**Table of crystals that contain zinc with bulk modulus, Young's modulus and formation energy**

For 20 crystals that contain zinc I calculated the bulk modulus, Young's modulus and formation energy with MACE-MPA-0, using MACE 0.3.16, and collected the results in the table below.

```
crystal,structure,bulk modulus (GPa),Young's modulus (GPa),formation energy (eV/atom)
Zn8TeSe3S4,P3m1,58.5,68,-0.710
MgZnCdSnO4,Pmmm,118.7,95,-1.414
ZrZn4Bi2As2,P4/mmm,49.8,38,-0.052
Sc2ZnO4,spinel,157.8,183,-3.060
MgZnCd2Se4,Pm,44.2,44,-0.799
LaZnPO,R-3m,103.6,126,-1.977
Mg2ZnHgTe4,I-42m,36.9,38,-0.606
ZrZnSeO2,P4/mmm,94.2,94,-1.749
ZnAg2SiSe2S2,C2,50.7,44,-0.423
Zn6Te5S,P31m,47.3,56,-0.535
Na4MgZnSi2O8,P1,71.8,91,-2.438
SmZnSi,P4/nmm,75.5,113,-0.546
Zn4TeSe2S,I-42m,55.5,67,-0.670
ZnAlPd,half-Heusler,88.2,33,-0.417
LaZn3O4,P-43m,99.8,50,-1.872
MgZnSi2Sb4,I-4,46.7,43,0.008
Zn2NiTe3,Imm2,47.2,45,-0.297
SrZn2Si2,Imm2,57.2,62,-0.235
ScZnAu6,C2/m,115.7,50,-0.318
Zn4Hg4Te3SeS4,P3m1,46.1,45,-0.380
```

As a rough rule, crystals with a higher formation energy here tend to have a lower Young's modulus, though not in every case. SrZn2Si2 and Mg2ZnHgTe4 go against the trend. The formation energy is higher for SrZn2Si2 (-0.235 eV/atom versus -0.606 eV/atom), but the Young's modulus of SrZn2Si2 (62 GPa) is higher than that of Mg2ZnHgTe4 (38 GPa). The mean formation energy is -2.085 eV/atom for the 6 crystals that contain oxygen and -0.427 eV/atom for all the others.